The table gives calculated volume per atom, band gap and formation energy for 17 crystals that contain cadmium. The calculations were done in the unnamed plane-wave code at the PBE level.

```
crystal	volume per atom (Å³)	band gap (eV)	formation energy (eV/atom)
CdAs (rock salt)	22.7	0.0	0.12
CdFeO2 (I4_122)	13.6	0.0	-0.91
Cd2Bi (P6/mmm)	27.1	0.0	0.12
ZnCd3O4 (C2/m)	12.7	0.0	-1.04
CdSiO3 (Cm)	12.5	0.0	-1.78
SrCaCd4Sb4 (C2/m)	30.5	0.0	-0.49
YCd4SbO4 (P4/mmm)	18.5	0.0	-1.20
MgZnCd4O6 (P3m1)	15.3	0.2	-1.30
ZnCd4HgSe5S (P1)	28.1	0.4	-0.57
Zn4Cd4TeSe3S4 (Pm)	25.4	0.4	-0.64
Cd3SeS2 (P3m1)	27.2	0.6	-0.64
Zn3CdTe2S2 (Cmm2)	26.1	0.7	-0.56
ZnCd3Se2S2 (Pmm2)	26.2	0.8	-0.66
Be3CdHgSe5 (Imm2)	21.8	1.2	-0.57
SrCdPF (P4/nmm)	20.7	1.2	-1.81
Mg3CdO4 (P3m1)	13.3	1.3	-2.18
Be3CdO4 (I-42m)	9.0	3.0	-2.09
```

Of all the crystals in the table, SrCaCd4Sb4 has the largest volume per atom (30.5 Å³) and Be3CdO4 the smallest (9.0 Å³). Crystals with a higher formation energy mostly also have a larger volume per atom. CdAs and Cd3SeS2 depart from this pattern. The formation energy is higher for CdAs (0.12 eV/atom) than for Cd3SeS2 (-0.64 eV/atom), yet the volume per atom of CdAs, at 22.7 Å³, is smaller than the 27.2 Å³ found for Cd3SeS2. For the 7 crystals in the table that contain oxygen, the mean volume per atom comes to 13.6 Å³. For all the others it is 25.6 Å³. PBE usually gives volumes slightly larger than measured, so the densities come out slightly too low.